**Table of band gap and formation energy for crystals of space group C2 that contain carbon**

The following table contains calculated values: the band gap and formation energy of 15 crystals of space group C2 that contain carbon, obtained with PBEsol in GPAW 26.7.0. The mean atomic mass is included for reference. It is derived from the formula, not from the calculations.

| crystal | band gap (eV) | mean atomic mass (u) | formation energy (eV/atom) |
|---|---|---|---|
| Si2CO6 | 6.19 | 18.24 | −2.15 |
| SiCO4 | 4.74 | 17.35 | −1.90 |
| GeC3O8 | 3.94 | 19.72 | −1.13 |
| Ge2CO6 | 3.72 | 28.14 | −1.42 |
| SnC3O8 | 2.96 | 23.56 | −1.11 |
| SnC2O6 | 2.70 | 26.53 | −1.15 |
| Sn2CO6 | 1.24 | 38.38 | −1.30 |
| Si5Ge2C3 | 0.45 | 32.17 | 0.13 |
| Si3GeC2 | 0.35 | 30.15 | 0.12 |
| Si8Ge7C | 0.27 | 46.57 | 0.08 |
| Ge4Sn5PbC2 | 0.00 | 92.94 | 0.52 |
| TaNbC2 | 0.00 | 74.47 | −0.67 |
| SiC | 0.00 | 20.05 | 0.42 |
| Ge4SnPb5C2 | 0.00 | 122.44 | 0.73 |
| Si6GeSn4C | 0.00 | 60.67 | 0.27 |

As the formation energy increases, the band gap mostly decreases. Not every pair follows this pattern. For Si5Ge2C3 the formation energy is 0.13 eV/atom and for TaNbC2 it is −0.67 eV/atom, so Si5Ge2C3 has the higher formation energy, yet the band gap of Si5Ge2C3, 0.45 eV, is larger than the 0.00 eV of TaNbC2. Another case that does not follow the tendency concerns GeC3O8 and Sn2CO6. GeC3O8 has the higher formation energy of the two (−1.13 eV/atom compared with −1.30 eV/atom), whereas its band gap is larger, at 3.94 eV compared with 1.24 eV for Sn2CO6.